### Computed bulk modulus and density for crystals that contain nitrogen

This table gives calculated bulk modulus and density for 10 crystals that contain nitrogen. The calculations used PET-OMat-S and were run in UPET.

```
crystal             bulk modulus (GPa)  density (g/cm³)
HfNb2CN2 (C2/m)                    265            9.742
HfTiNbN3 (P3m1)                    264            9.250
GaInCo6N2 (P4/mmm)                 187            8.602
Ga3InN4 (P4/mmm)                   180            7.348
GaInN2 (P-4m2)                     140            6.388
LaSc2N3 (P-3m1)                    155            5.482
Al2GaIn2N5 (R3m)                   150            5.428
MgSnN2 (P-6m2)                     131            5.327
Zr5SiN8 (I-4)                      111            5.177
Sc3Al2InN6 (P31m)                  146            4.024
```

HfNb2CN2 has the highest density in the table, at 9.742 g/cm³. Sc3Al2InN6 has the lowest density, at 4.024 g/cm³. Crystals with a higher bulk modulus tend to have a higher density as well. Al2GaIn2N5 and GaInN2 go against this. Al2GaIn2N5 has the higher bulk modulus (150 GPa against 140 GPa), yet its density is lower (5.428 g/cm³ against 6.388 g/cm³).